**Calculated bulk modulus, minimum optical phonon frequency and elastic constant C44 of crystals that contain aluminium**

The following table gathers calculated bulk modulus, minimum optical phonon frequency and elastic constant C44 for 10 crystals that contain aluminium. The calculations were performed in UPET 0.3.1 at the PET-MAD-S 1.6+D3(BJ) level.

```json
[
  {"crystal": "AlGa3In3As7", "structure": "R3m", "bulk modulus (GPa)": 62, "min. optical phonon at Γ (cm⁻¹)": 28, "C44 (GPa)": 29.3},
  {"crystal": "Al5Sb2P3", "structure": "R3m", "bulk modulus (GPa)": 68, "min. optical phonon at Γ (cm⁻¹)": 43, "C44 (GPa)": 34.4},
  {"crystal": "Al4GaAsP4", "structure": "R3m", "bulk modulus (GPa)": 79, "min. optical phonon at Γ (cm⁻¹)": 58, "C44 (GPa)": 41.3},
  {"crystal": "ScAl2F9", "structure": "P4/mmm", "bulk modulus (GPa)": 116, "min. optical phonon at Γ (cm⁻¹)": -105, "C44 (GPa)": 33.0},
  {"crystal": "Y2Sc3Al2N7", "structure": "R3m", "bulk modulus (GPa)": 195, "min. optical phonon at Γ (cm⁻¹)": 90, "C44 (GPa)": 152.4},
  {"crystal": "YSc2Al2N5", "structure": "R-3m", "bulk modulus (GPa)": 208, "min. optical phonon at Γ (cm⁻¹)": 107, "C44 (GPa)": 143.3},
  {"crystal": "Al7GaP8", "structure": "R3m", "bulk modulus (GPa)": 82, "min. optical phonon at Γ (cm⁻¹)": 47, "C44 (GPa)": 42.6},
  {"crystal": "Al2BP2N", "structure": "P3m1", "bulk modulus (GPa)": 121, "min. optical phonon at Γ (cm⁻¹)": 102, "C44 (GPa)": 58.6},
  {"crystal": "Al2CS", "structure": "R3m", "bulk modulus (GPa)": 101, "min. optical phonon at Γ (cm⁻¹)": 151, "C44 (GPa)": 49.7},
  {"crystal": "Al8Se7S", "structure": "P3m1", "bulk modulus (GPa)": 37, "min. optical phonon at Γ (cm⁻¹)": 17, "C44 (GPa)": 11.7}
]
```

On the whole, crystals with a higher minimum optical phonon frequency also have a higher elastic constant C44, though the tendency is not without exceptions. Compare Al2CS with Y2Sc3Al2N7: the minimum optical phonon frequency is higher for Al2CS (151 cm⁻¹, against 90 cm⁻¹), whereas the elastic constant C44 is lower (49.7 GPa, against 152.4 GPa).

Of the crystals in the table, Al2CS has the highest minimum optical phonon frequency, at 151 cm⁻¹, and ScAl2F9 the lowest, at -105 cm⁻¹. A mean minimum optical phonon frequency of 100 cm⁻¹ is found for the 3 crystals that contain nitrogen, and one of 34 cm⁻¹ for the remaining crystals. In the table of phonon frequencies, a negative value denotes an imaginary frequency, which indicates that the structure is not stable in this form. Not all of these crystals need be obtainable in practice, and calculations of this sort cannot settle the matter. Some exist only on paper.